# Minimum direct gap, effective hole mass, volume per atom and effective electron mass of crystals of space group I-4m2: calculated values

The table lists the minimum direct gap, effective hole mass, volume per atom and effective electron mass of 10 crystals of space group I-4m2, which I calculated with AM05 in SIESTA.

| crystal | minimum direct gap (eV) | hole mass (mₑ) | volume per atom (Å³) | electron mass (mₑ) |
|---|---|---|---|---|
| MgZn4O5 | 1.24 | 0.6 | 11.9 | 0.199 |
| NaLiLu2O4 | 3.99 | 0.9 | 12.3 | 0.385 |
| ScTaO4 | 2.94 | 1.9 | 13.1 | 0.463 |
| NaLu2AgO4 | 2.29 | 1.2 | 13.3 | 0.300 |
| Al2In3N5 | 0.59 | 0.2 | 13.5 | 0.095 |
| Mg4PNCl2 | 1.66 | 0.9 | 17.4 | 0.221 |
| Mg4SbNCl2 | 0.63 | 0.5 | 19.9 | 0.168 |
| Al2In3P5 | 1.30 | 0.2 | 23.7 | 0.169 |
| Al2In3As5 | 0.40 | 0.1 | 26.5 | 0.032 |
| Al3Sb2As | 0.97 | 0.2 | 27.4 | 0.125 |

As a tendency, the crystals whose volume per atom is larger have a smaller effective hole mass. NaLu2AgO4 and MgZn4O5 go against this. NaLu2AgO4 has the larger volume per atom of the two (13.3 Å³ against 11.9 Å³), but its effective hole mass of 1.2 mₑ is larger than the 0.6 mₑ of MgZn4O5. Al3Sb2As has the largest volume per atom in the table (27.4 Å³), and MgZn4O5 has the smallest volume per atom (11.9 Å³). Some of these crystals exist only on paper, and calculations like these do not tell whether all of them can be made.